Calculated ionisation energy, minimum direct gap and electron affinity of 11 films with (001) faces are given below. Method: PBE. Program: CP2K 2026.2. All crystal structures come from a prior relaxation with PBEsol.

```
crystal           crystal structure                     film  ionisation energy (eV)  minimum direct gap (eV)  electron affinity (eV)
PdPtTe4(001)                 P2_1/c                    6.6 Å                     4.3                    0.413                   4.080
AlGaCu2O4(001)                 Pnnm                    4.4 Å                     4.6                    0.794                   3.830
PdPtSe4(001)                 P2_1/c                    5.9 Å                     5.2                    1.096                   4.196
Zr5Si5S4O16(001)                  –   13 Å, S at the surface                     5.9                    1.673                   4.538
MgS(001)                          –  10 Å, Mg at the surface                     5.9                    3.268                   3.097
HfSe2(001)                   P2_1/c                    6.5 Å                     6.1                    1.233                   4.846
CdSnO3(001)                    Pnma                    5.5 Å                     6.3                    1.025                   5.365
ScInO3(001)                    C2/m                   19.7 Å                     6.5                    2.918                   3.633
HfO2(001)                         –   10 Å, O at the surface                     7.4                    3.724                   3.662
ZrTiO4(001)                  I4_1/a                   10.4 Å                     7.4                    3.160                   4.330
ZrSiO4(001)                  I4_1/a                   13.1 Å                     7.5                    4.155                   3.462
```

The ionisation energy of ZrSiO4(001), 7.5 eV, is the highest in the table. That of PdPtTe4(001), 4.3 eV, is the lowest. The table shows a tendency toward a larger minimum direct gap in crystals with a higher ionisation energy. Compare CdSnO3(001) and Zr5Si5S4O16(001): ionisation energy 6.3 eV against 5.9 eV, minimum direct gap 1.025 eV against 1.673 eV. Here the higher ionisation energy comes with a minimum direct gap that is smaller. The mean ionisation energy is 6.9 eV among the 3 crystals that contain zirconium and 5.8 eV among the others.